**Table of maximum zone-centre phonon frequency without LO shift and density for crystals of space group P4/mmm that contain ruthenium**

The table lists the maximum zone-centre phonon frequency without LO shift and density of 12 crystals of space group P4/mmm that contain ruthenium, calculated with MACE-MPA-0 in MACE.

| crystal | max. phonon at Γ, no LO shift (cm⁻¹) | density (g/cm³) |
|---|---|---|
| TiRu2Ge | 284.15 | 9.495 |
| TiRu2W | 270.80 | 12.403 |
| KLaRu2O6 | 666.35 | 6.201 |
| NbAlRu2 | 349.90 | 8.945 |
| TaRu2Ge | 225.60 | 12.733 |
| La2TiRuO6 | 662.98 | 6.902 |
| Ta2Al5Ru | 355.60 | 7.979 |
| Co6PtRuC2 | 571.76 | 10.584 |
| PtRu | 158.33 | 16.803 |
| La3Ti2RuO9 | 678.95 | 6.694 |
| Mn6PtRuN2 | 579.26 | 9.694 |
| Ba2ZrRuO6 | 656.82 | 6.450 |

On the whole, the maximum zone-centre phonon frequency without LO shift and the density moved in opposite directions: crystals whose maximum zone-centre phonon frequency without LO shift was higher mostly had a lower density. An exception was Co6PtRuC2, whose maximum zone-centre phonon frequency without LO shift of 571.76 cm⁻¹ exceeded the 284.15 cm⁻¹ of TiRu2Ge, while its density of 10.584 g/cm³ was higher than the 9.495 g/cm³ of TiRu2Ge. Mn6PtRuN2 and NbAlRu2 also ran counter to the tendency, in that Mn6PtRuN2 had a higher maximum zone-centre phonon frequency without LO shift than NbAlRu2 (579.26 cm⁻¹ and 349.90 cm⁻¹, respectively) but a density that was higher (9.694 g/cm³ compared with 8.945 g/cm³). Averaged over the 4 crystals that contain oxygen, the density was 6.562 g/cm³, whereas the average over the rest was 11.079 g/cm³.